The table lists change in volume per atom and distance to the site's neighbours for 12 point defects in crystals that contain aluminium. All values were calculated with SevenNet-l3i5+D3(BJ) in SevenNet 0.13.0.

| crystal | crystal structure | defect | change in volume (%) | mean distance to neighbours (Å) |
|---|---|---|---|---|
| AlSb | I-4m2 | 12.5% Sn, −1.5% biaxial strain in the (001) plane | 2.031 | 2.83 |
| TaAlFe2 | Heusler | Au-doped, cell of 32 atoms | 1.841 | 2.65 |
| Al5As4P | I-4m2 | Pb-doped, cell of 50 atoms | 1.643 | 2.74 |
| Al2O3 | C2/m | Ga-doped, cell of 30 atoms | 1.315 | 2.00 |
| Al2PN | R3m | 14.3% S | 1.245 | 2.31 |
| ScAl2Ga3N6 | Cm | 5.56% C | 0.573 | 1.99 |
| AlBN2 | Cm | Mg-doped, cell of 36 atoms | 0.160 | 2.01 |
| Al4AsP3 | Amm2 | S-doped, cell of 48 atoms | 0.126 | 2.42 |
| Al2B3N5 | Cm | Ge-doped, cell of 30 atoms | 0.038 | 1.85 |
| Al2AsP | R3m | Zn-doped, −1% biaxial strain in the (0001) plane, cell of 28 atoms | -0.109 | 2.41 |
| ScAlGaInO6 | R3 | Si-doped, cell of 40 atoms | -0.622 | 1.85 |
| ScAl2InO6 | R3 | 12.5% Si | -1.383 | 1.83 |

Of all entries, AlSb with 12.5% Sn shows the largest distance to the site's neighbours (2.83 Å) and ScAl2InO6 with 12.5% Si the smallest (1.83 Å). Mostly, the change in volume per atom is larger in crystals whose distance to the site's neighbours is larger. The tendency does not always hold. For S-doped Al4AsP3, the distance to the site's neighbours is larger than for Ga-doped Al2O3 (2.42 Å against 2.00 Å), and still its change in volume per atom is smaller (0.126 % against 1.315 %).